Computed values of elastic constant C33, shear modulus and bulk modulus for crystals of space group P-3m1

Listed in the table are the elastic constant C33, shear modulus and bulk modulus of 11 crystals of space group P-3m1, computed with PET-OMat-S using the UPET code. The column with the mean atomic mass follows from the formula alone, not from the calculations.

| crystal | C33 (GPa) | shear modulus (GPa) | bulk modulus (GPa) | mean atomic mass (u) |
|---|---|---|---|---|
| Al6Co2AgIr3 | 268 | 47.6 | 174.5 | 80 |
| Zr2InTe3 | 51 | 15.1 | 40.6 | 113 |
| FeMo2 | 346 | 63.4 | 207.8 | 83 |
| VCr2N3 | 356 | 116.0 | 282.4 | 33 |
| MgMnTe2 | 79 | 20.2 | 47.0 | 84 |
| MgPb2Te2Se | 64 | 21.3 | 42.4 | 129 |
| BaCd2Sb2 | 49 | 14.7 | 34.7 | 121 |
| Hf3Al2W3C4 | 325 | 118.5 | 197.3 | 99 |
| FeAuTe2 | 111 | 15.0 | 62.0 | 127 |
| CdNiSn2 | 101 | 28.4 | 63.7 | 102 |
| TiMo2N3 | 673 | 192.3 | 312.9 | 47 |

A higher bulk modulus and a higher elastic constant C33 tend to go together in these crystals, even if not every crystal fits the pattern. Look at CdNiSn2 and FeAuTe2 to see that the rule is not strict: CdNiSn2 has a higher bulk modulus (63.7 GPa against 62.0 GPa), but a lower elastic constant C33 (101 GPa against 111 GPa). At one end of the range is TiMo2N3, whose elastic constant C33 is highest in the table at 673 GPa, and at the other end is BaCd2Sb2, whose elastic constant C33 is lowest, at 49 GPa. It helps to split the table in two. Of the crystals, 4 contain tellurium, and their mean elastic constant C33 is 76 GPa, whereas the other crystals have a mean of 303 GPa.